### Calculated minimum direct gaps for crystals that contain strontium

The table lists the minimum direct gaps of 10 crystals that contain strontium, calculated with B3LYP in VASP 6.6.1. Each structure had first been relaxed with PBE. Mean atomic masses are given for reference and follow from the formulae.

| crystal | structure | minimum direct gap (eV) | mean atomic mass (u) |
|---|---|---|---|
| KSrCO3F | P-6m2 | 6.1 | 29.4 |
| SrTiO3 | R3m | 4.3 | 36.7 |
| SrTiO3 | P6_3/mmc | 3.5 | 36.7 |
| BaSrTi2O6 | P4mm | 4.1 | 41.7 |
| Sr2TiSnO6 | I4/m | 4.7 | 43.8 |
| SrZrO3 | cubic perovskite | 5.6 | 45.4 |
| SrCeO3 | P3m1 | 3.8 | 55.1 |
| Sr2SnPbO6 | I4/m | 2.2 | 59.7 |
| SrSn2PbO6 | P4/mmm | 3.7 | 62.8 |
| CsSrBrCl2 | P4/mmm | 6.3 | 74.3 |

The minimum direct gap of CsSrBrCl2 is the largest in the table, at 6.3 eV, and that of Sr2SnPbO6 the smallest, at 2.2 eV. No clear link between the minimum direct gap and the mean atomic mass appears in these data. The mean minimum direct gap is 3.5 eV over the 3 crystals that contain tin and 4.8 eV over the remainder.